**Results for films with (11-20) faces: work function and surface energy**

For 14 films with (11-20) faces, the work function and surface energy were computed with Quantum ESPRESSO using PBE. The values are collected in the table below.

| crystal | crystal structure | film | work function (eV) | surface energy (J/m²) |
|---|---|---|---|---|
| Al5Ni2(11-20) | R-3m | 7.1 Å | 4.3 | 1.3 |
| ZrS(11-20) | WC type | 6.9 Å | 3.4 | 1.7 |
| Nb3VC2N2(11-20) | P-6m2 | 9.1 Å | 3.5 | 1.7 |
| HfNbN2(11-20) | P-6m2 | 9.1 Å | 4.0 | 2.3 |
| ZrHf3(11-20) | P-6m2 | 6.4 Å | 3.2 | 1.8 |
| TiCu(11-20) | WC type | 5.4 Å | 3.3 | 1.5 |
| WN(11-20) | WC type | 10.0 Å | 4.5 | 1.7 |
| HfMoN2(11-20) | P-6m2 | 7.5 Å | 3.9 | 1.4 |
| MoC(11-20) | WC type | 10.2 Å | 4.2 | 3.3 |
| Zr2NiPtSn2(11-20) | R3m | 6.7 Å | 4.2 | 1.8 |
| CuPt(11-20) | WC type | 5.5 Å | 5.1 | 1.8 |
| VMoN2(11-20) | P-6m2 | 7.1 Å | 4.3 | 2.5 |
| Cu2Au(11-20) | CdI2 type | 7.0 Å | 4.6 | 1.1 |
| ZrTiN2(11-20) | P-6m2 | 6.2 Å | 3.5 | 2.3 |

Across these crystals, surface energy and work function appear to vary independently of one another. At the upper end of the work function values stands CuPt(11-20) with 5.1 eV. The lower end is held by ZrHf3(11-20), with 3.2 eV.